### Comparing crystals of three elements by volume per atom and formation energy

None of the numbers below were measured. The volume per atom and formation energy of these 20 crystals of three elements were calculated with PBE in Quantum ESPRESSO 7.5.

| crystal | structure | volume per atom (Å³) | formation energy (eV/atom) |
|---|---|---|---|
| Co3NiCu4 | P4/mmm | 11.4 | 0.15 |
| MgCuN | half-Heusler | 11.4 | 0.02 |
| GaIn5Sb6 | C2/m | 28.2 | 0.02 |
| TaNbC2 | P-6 | 12.2 | −0.14 |
| Hg3Te2Se | Imm2 | 34.8 | −0.16 |
| NbNi6Mo | P-6m2 | 12.1 | −0.17 |
| TaWC2 | P4/mmm | 10.8 | −0.21 |
| HfTiSi4 | Amm2 | 15.4 | −0.55 |
| CuOsO3 | R-3c | 10.6 | −0.70 |
| Li2CN2 | I4/mmm | 12.0 | −0.72 |
| Ti4C3N | R-3m | 10.0 | −1.13 |
| Hf4AlN3 | P6_3/mmc | 13.8 | −1.42 |
| Zr2NbN3 | Cmmm | 11.7 | −1.50 |
| Hf3Ti5N8 | P4/mmm | 10.5 | −1.71 |
| ZrHfN2 | I4_1/amd | 11.9 | −1.74 |
| WMoO4 | P-42_1m | 11.3 | −1.90 |
| Sc3ZrN4 | Pm-3m | 11.6 | −1.94 |
| V2ZnO4 | I4_1/amd | 10.7 | −2.04 |
| ScInO3 | R32 | 12.6 | −2.48 |
| SrVO3 | cubic perovskite | 11.5 | −2.75 |

Sorting the crystals by volume per atom does not bring any clear order to their formation energies. NbNi6Mo and ZrHfN2 have nearly the same volume per atom, 12.1 Å³ and 11.9 Å³, but clearly different formation energies: −0.17 eV/atom against −1.74 eV/atom.